# Films with (11-20) faces that contain selenium, mean nearest-neighbour distance and surface energy

Table of mean nearest-neighbour distance and surface energy for 11 films with (11-20) faces that contain selenium. The calculations were done in LAMMPS with Stillinger-Weber.

| crystal | crystal structure | film | mean nearest-neighbour distance (Å) | surface energy (J/m²) |
|---|---|---|---|---|
| Cd2SeS(11-20) | P3m1 | 8.4 Å | 2.55 | 0.84 |
| ZnHgSe2(11-20) | R3m | 10.4 Å | 2.50 | 0.69 |
| Zn5Se2S3(11-20) | R3m | 7.7 Å | 2.37 | 1.07 |
| Zn2TeSe(11-20) | R3m | 8.4 Å | 2.51 | 0.78 |
| Zn2CdSeS2(11-20) | P3m1 | 7.9 Å | 2.40 | 0.94 |
| Zn2Cd2Te3Se(11-20) | R3m | 11.1 Å | 2.64 | 0.68 |
| ZnSe(11-20) | wurtzite | 6.1 Å | 2.46 | 0.95 |
| ZnCdSeS(11-20) | R3m | 12.0 Å | 2.44 | 0.85 |
| CdSe(11-20) | wurtzite | 10.8 Å | 2.62 | 0.78 |
| ZnCd2TeSe2(11-20) | P3m1 | 8.8 Å | 2.57 | 0.76 |
| Zn3TeSeS(11-20) | P3m1 | 8.2 Å | 2.44 | 0.84 |

Of all crystals in the table, Zn2Cd2Te3Se(11-20) has the largest mean nearest-neighbour distance (2.64 Å) and Zn5Se2S3(11-20) the smallest mean nearest-neighbour distance (2.37 Å). In most cases the crystal with the larger mean nearest-neighbour distance has the lower surface energy. CdSe(11-20) and ZnHgSe2(11-20) don't fit this. The mean nearest-neighbour distance of CdSe(11-20) is larger (2.62 Å vs. 2.50 Å), but its surface energy of 0.78 J/m² is higher than the 0.69 J/m² of ZnHgSe2(11-20).